Using PBEsol in VASP 6.6.1, the density and mean nearest-neighbour distance were calculated for 10 crystals of space group P6_3/m, and these values make up the table below. The mean atomic mass in the table is not a result of the calculations, since it follows directly from the chemical formula.

| crystal | density (g/cm³) | mean atomic mass (u) | mean nearest-neighbour distance (Å) |
|---|---|---|---|
| Nb3Te4 | 7.42 | 112.73 | 2.78 |
| Si3Sb4 | 4.31 | 81.61 | 2.62 |
| Sr3FeN3 | 4.65 | 51.53 | 2.11 |
| BBr3 | 3.76 | 62.63 | 2.34 |
| InMo3Se3 | 7.12 | 91.37 | 2.70 |
| Ge3P4 | 3.52 | 48.83 | 2.34 |
| Sn3P4 | 3.96 | 68.58 | 2.51 |
| Si3As3N | 3.79 | 46.15 | 2.02 |
| Sn3As4 | 4.92 | 93.69 | 2.64 |
| V3Te4 | 7.06 | 94.75 | 2.64 |

Of all the crystals in the table, Nb3Te4 has the highest density at 7.42 g/cm³, while Ge3P4 has the lowest density at 3.52 g/cm³. The density and the mean atomic mass appear to be linked, since a higher density generally comes with a higher mean atomic mass in this set. An example that breaks the trend is Sr3FeN3, whose density of 4.65 g/cm³ is higher than the 3.96 g/cm³ of Sn3P4, but whose mean atomic mass of 51.53 u is lower than the 68.58 u of Sn3P4. Since the atoms of Sn3P4 take up more room than those of Sr3FeN3 (28.8 Å³ against 18.4 Å³), it ends up less dense despite its heavier atoms. Density being mean atomic mass over volume per atom, this difference in volume accounts for the result.